**Table of crystals of space group I-4m2 with computed Poisson's ratio, volume per atom and elastic constant C12**

Here we have 14 crystals of space group I-4m2. Their Poisson's ratio, volume per atom and elastic constant C12 were computed with PET-OMat-S, using UPET. These calculations say nothing about whether every crystal here can actually be made. Some are known only on paper.

\begin{tabular}{lrrr}
\hline
crystal & Poisson's ratio & volume per atom (Å³) & C12 (GPa) \\
\hline
Ni2AuPd & 0.41 & 13.8 & 177.0 \\
HfTiCoSi2 & 0.36 & 15.1 & 141.8 \\
HfGeO4 & 0.35 & 12.6 & 101.6 \\
TiAl2Ag & 0.33 & 16.5 & 89.0 \\
Ga2InSbN2 & 0.40 & 18.4 & 79.0 \\
LaMnCoGe2 & 0.27 & 18.0 & 52.4 \\
ZrSi2C3 & 0.35 & 12.4 & 43.1 \\
SrEuGe4 & 0.39 & 25.2 & 40.8 \\
Ga2BAsP2 & 0.25 & 18.3 & 36.1 \\
Mg4CdSe3S2 & 0.34 & 25.9 & 28.6 \\
LaEuP2O8 & 0.33 & 13.7 & 21.6 \\
Ga5SbAs2P2 & 0.24 & 23.7 & 21.3 \\
MgZn2Hg2Te5 & 0.31 & 33.4 & 17.2 \\
Ga2InSb3 & 0.26 & 32.1 & 15.9 \\
\hline
\end{tabular}

Of all entries, Ni2AuPd has the highest Poisson's ratio, at 0.41, and Ga5SbAs2P2 the lowest, at 0.24. The Poisson's ratio and the elastic constant C12 move in the same direction for most of these crystals, with a higher Poisson's ratio generally meaning a higher elastic constant C12. The tendency does not hold for SrEuGe4 and TiAl2Ag. The Poisson's ratio is 0.39 for SrEuGe4 and 0.33 for TiAl2Ag, while the elastic constant C12 is 40.8 GPa and 89.0 GPa respectively, so the elastic constant C12 of SrEuGe4 is lower. Among the crystals that contain phosphorus, 3 in number, the mean Poisson's ratio is 0.27. For the other crystals it is 0.34.